Table of band gap, ionisation energy and electron affinity for films with (11-20) faces

The 7 films with (11-20) faces in the table below were calculated with r2SCAN+D4 in the unnamed code, and for each we give the band gap, ionisation energy and electron affinity. The geometries used throughout were relaxed beforehand with PBE, a different method from the one used for the properties.

```
crystal	crystal structure	film	band gap (eV)	ionisation energy (eV)	electron affinity (eV)
CdHgTeS(11-20)	P3m1	8.9 Å	1.335	5.8	4.45
GaInAs2(11-20)	P3m1	4.2 Å	2.019	5.7	3.64
MgHgTeSe(11-20)	R3m	6.7 Å	1.705	5.6	3.90
Ga5As2P3(11-20)	R3m	5.9 Å	0.659	5.5	4.82
Al2PN(11-20)	P3m1	12.2 Å	1.167	5.2	3.98
Mg3ZnO4(11-20)	R-3m	6.0 Å	1.945	5.0	3.08
InCuO2(11-20)	P6_3/mmc	8.4 Å	0.400	4.6	4.23
```

Broadly, where the band gap is larger, the electron affinity is smaller. Compare CdHgTeS(11-20) and Al2PN(11-20). CdHgTeS(11-20) has the larger band gap, 1.335 eV against 1.167 eV, yet the electron affinity of CdHgTeS(11-20), at 4.45 eV, is larger than the 3.98 eV of Al2PN(11-20). The band gap is largest for GaInAs2(11-20) (2.019 eV) and smallest for InCuO2(11-20) (0.400 eV).